## Tabulated density, formation energy and mean nearest-neighbour distance of crystals that contain tantalum

Listed below are 8 crystals that contain tantalum together with their density, formation energy and mean nearest-neighbour distance. These values were obtained from PET-OMAD-S calculations in UPET 0.3.1. The mean atomic mass listed in the table is obtained from the formula and not from the calculations.

| crystal | structure | mean atomic mass (u) | density (g/cm³) | formation energy (eV/atom) | mean nearest-neighbour distance (Å) |
|---|---|---|---|---|---|
| Ta3Pb | Pm-3n | 188 | 16.7 | 0.2464 | 2.73 |
| TaW2MoP4 | Cm | 96 | 11.0 | −0.6866 | 2.45 |
| Ta2PN2Cl | Pc | 76 | 9.1 | −0.8572 | 2.20 |
| TaWSi4 | Cmmm | 80 | 9.5 | −0.4591 | 2.64 |
| TaRu | P4/mmm | 141 | 15.1 | −0.3061 | 2.73 |
| TiTaSi4 | P2/c | 57 | 6.7 | −0.6339 | 2.52 |
| Ti2TaNbSi4 | Pmmm | 60 | 6.7 | −0.5004 | 2.56 |
| TaNb2N3 | R32 | 68 | 10.6 | −1.3561 | 2.21 |

The data indicate that formation energy and mean nearest-neighbour distance tend to increase together. A higher formation energy is mostly accompanied by a larger mean nearest-neighbour distance. One exception is Ta2PN2Cl, compared with TaNb2N3. Although the formation energy of Ta2PN2Cl is higher (−0.8572 eV/atom against −1.3561 eV/atom), its mean nearest-neighbour distance (2.20 Å) is smaller than that of TaNb2N3 (2.21 Å). The highest formation energy in the table belongs to Ta3Pb (0.2464 eV/atom). The lowest belongs to TaNb2N3 (−1.3561 eV/atom).